Overview of effective hole mass, minimum direct gap and effective electron mass in crystals that contain germanium

The following 6 crystals that contain germanium were calculated with mBJ in VASP 6.6.1. The table gives their effective hole mass, minimum direct gap and effective electron mass. The crystal structures were relaxed with HSE06 before these calculations.

```
crystal    structure  hole mass (mₑ)  minimum direct gap (eV)  electron mass (mₑ)
GeTe2       P4_12_12            0.62                    1.428               0.713
GeSe2       P4_12_12            0.86                    2.232               0.676
GeS2        P4_12_12            1.15                    3.146               0.825
Li8GeSnO8       Amm2            1.98                    5.282               0.776
CaGe2O5         C2/c            3.27                    4.784               0.431
GeO2        P4_12_12            3.62                    6.343               0.607
```

In general, a larger effective hole mass goes with a larger minimum direct gap in this table. One exception is CaGe2O5 compared with Li8GeSnO8. Its effective hole mass of 3.27 mₑ exceeds the 1.98 mₑ of Li8GeSnO8, while its minimum direct gap of 4.784 eV is smaller than the 5.282 eV of Li8GeSnO8.

The 3 crystals that contain oxygen have a mean minimum direct gap of 5.470 eV, against 2.269 eV for the others. Of the crystals in the table, GeO2 has the largest minimum direct gap, at 6.343 eV, and GeTe2 has the smallest minimum direct gap, at 1.428 eV.